### Crystals of space group Amm2 that contain nitrogen: formation energy, maximum zone-centre phonon frequency without LO shift and longitudinal speed of sound

The table lists 9 crystals of space group Amm2 that contain nitrogen. For each crystal it gives the formation energy, maximum zone-centre phonon frequency without LO shift and longitudinal speed of sound. All values were calculated with PET-MAD-S 1.6 in UPET.

| crystal | formation energy (eV/atom) | max. phonon at Γ, no LO shift (cm⁻¹) | longitudinal speed of sound (km/s) |
|---|---|---|---|
| Al5GaN6 | -1.35 | 834 | 9.571 |
| Sc2Al3InN6 | -1.32 | 744 | 9.174 |
| Nb3V2CN4 | -1.14 | 639 | 8.564 |
| ZrPN3 | -1.02 | 1090 | 8.495 |
| Ta2Nb3C2N3 | -1.01 | 604 | 6.871 |
| Hf3Ti2NbN6 | -1.82 | 628 | 6.283 |
| TaWMoN3 | -0.65 | 542 | 5.895 |
| Ta2W3MoN6 | -0.58 | 520 | 5.635 |
| GaIn3Sb3N | -0.03 | 456 | 3.761 |

The highest longitudinal speed of sound belongs to Al5GaN6, with 9.571 km/s. The lowest belongs to GaIn3Sb3N, with 3.761 km/s. Crystals with a higher longitudinal speed of sound mostly have a higher maximum zone-centre phonon frequency without LO shift as well. This is a tendency, not a strict rule.

Sc2Al3InN6 and ZrPN3 go against this tendency. Sc2Al3InN6 has the higher longitudinal speed of sound, 9.174 km/s against 8.495 km/s. Yet its maximum zone-centre phonon frequency without LO shift is lower, 744 cm⁻¹ against 1090 cm⁻¹. Compare Nb3V2CN4 with ZrPN3. Their longitudinal speeds of sound are close, 8.564 km/s and 8.495 km/s. Their maximum zone-centre phonon frequencies without LO shift are not, 639 cm⁻¹ and 1090 cm⁻¹.